We take 12 lead-doped crystals that contain selenium and compare their maximum gap near the Fermi level and change in volume per atom, calculated with r2SCAN+rVV10 using the unnamed plane-wave code.

| crystal | crystal structure | defect | max. gap near the Fermi level (eV) | change in volume (%) |
|---|---|---|---|---|
| BiSbTe2Se | P1 | Pb-doped, cell of 30 atoms | 0.48 | -0.653 |
| Sb2Te2Se | R-3m | Pb-doped, cell of 35 atoms | 0.26 | -0.020 |
| Bi3SbTe5Se | Cm | Pb-doped, cell of 40 atoms | 0.50 | -0.012 |
| Sb2TeSe2 | R3m | Pb-doped, cell of 35 atoms | 0.56 | 0.373 |
| HgSe | P3_221 | Pb-doped, cell of 24 atoms | 0.83 | 0.461 |
| SnSe2 | CdI2 type | Pb-doped, cell of 27 atoms | 0.22 | 0.475 |
| Cu2ZnSnSe4 | I-42m | Pb-doped, cell of 40 atoms | 0.27 | 0.666 |
| CdAg2SnSeS3 | Cm | Pb-doped, cell of 32 atoms | 0.60 | 0.746 |
| Ga2Ag2TeSe3 | Fmm2 | Pb-doped, cell of 32 atoms | 0.25 | 1.685 |
| GaTlSeS | P-6m2 | Pb-doped, cell of 32 atoms | 0.28 | 1.953 |
| Zn2GaAgSe4 | I-42m | Pb-doped, cell of 32 atoms | 0.55 | 2.896 |
| SrYCuSe3 | Cmcm | Pb-doped, cell of 36 atoms | 1.15 | 3.203 |

Looking at maximum gap near the Fermi level, the range runs from 0.22 eV for Pb-doped SnSe2 up to 1.15 eV for Pb-doped SrYCuSe3. In this table, maximum gap near the Fermi level and change in volume per atom show no clear relation.